Listed here are 17 point defects in crystals that contain silicon together with their substitution energy, distance to the site's neighbours and change in volume per atom. All values were obtained from PET-OMat-S calculations carried out in UPET 0.3.1.

| crystal | crystal structure | defect | substitution energy (eV) | mean distance to neighbours (Å) | change in volume (%) |
|---|---|---|---|---|---|
| SiGe3O8 | C2/m | Al-doped, cell of 48 atoms | 0.474 | 1.91 | 1.074 |
| MoSiC2 | P3m1 | N-doped, cell of 32 atoms | -1.380 | 1.99 | -0.257 |
| TaSiC2 | P3m1 | N-doped, cell of 36 atoms | -1.895 | 2.03 | -0.534 |
| Si3Ge3N8 | R3 | Bi-doped, cell of 28 atoms | 5.812 | 2.21 | 6.091 |
| TiSiC2 | Cm | P-doped, cell of 40 atoms | 0.737 | 2.26 | 2.470 |
| HfNi2Si2 | I4/mmm | As-doped, cell of 45 atoms | 0.685 | 2.33 | 0.451 |
| ZrSiC2 | P3m1 | P-doped, cell of 36 atoms | -1.590 | 2.37 | 2.231 |
| CoNiSi4 | P4/mmm | Cu-doped, cell of 24 atoms | 1.504 | 2.39 | 1.150 |
| SiGe | Imm2 | As-doped, −1% biaxial strain in the (001) plane, cell of 32 atoms | 0.186 | 2.47 | 0.330 |
| CoSi2 | fluorite | In-doped, cell of 24 atoms | 1.881 | 2.47 | 4.662 |
| FeSi | CsCl type | Sn-doped, cell of 32 atoms | 2.986 | 2.49 | 3.072 |
| Cr3Si | Pm-3n | V-doped, cell of 32 atoms | -0.322 | 2.64 | 0.552 |
| PdPt3Si4 | Pm | Al-doped, cell of 32 atoms | -0.769 | 2.65 | 0.244 |
| WMoSi4 | Imma | Ga-doped, cell of 36 atoms | 0.610 | 2.66 | 0.493 |
| Co2PdPtSi2 | P-4m2 | Au-doped, cell of 24 atoms | 0.921 | 2.67 | 0.759 |
| VW3Si6Ge2 | C2/m | Ga-doped, cell of 36 atoms | 0.670 | 2.68 | 0.601 |
| SiGeSn | P3m1 | Bi-doped, cell of 24 atoms | 0.605 | 2.84 | 3.259 |

At 6.091 %, Bi-doped Si3Ge3N8 has the largest change in volume per atom in the table, and N-doped TaSiC2, at -0.534 %, has the smallest. In most cases, a crystal with a higher substitution energy than another also has the larger change in volume per atom of the two.

The tendency does not hold for As-doped HfNi2Si2 and P-doped ZrSiC2: As-doped HfNi2Si2 has the higher substitution energy of the two, 0.685 eV against -1.590 eV, but its change in volume per atom, 0.451 %, is smaller than that of P-doped ZrSiC2, 2.231 %. Ga-doped WMoSi4 and Bi-doped SiGeSn have nearly the same substitution energy (0.610 eV and 0.605 eV), but their change in volume per atom differs clearly: 0.493 % against 3.259 %. Only neutral defects are treated, and the energies assume exchange of atoms with the pure elements.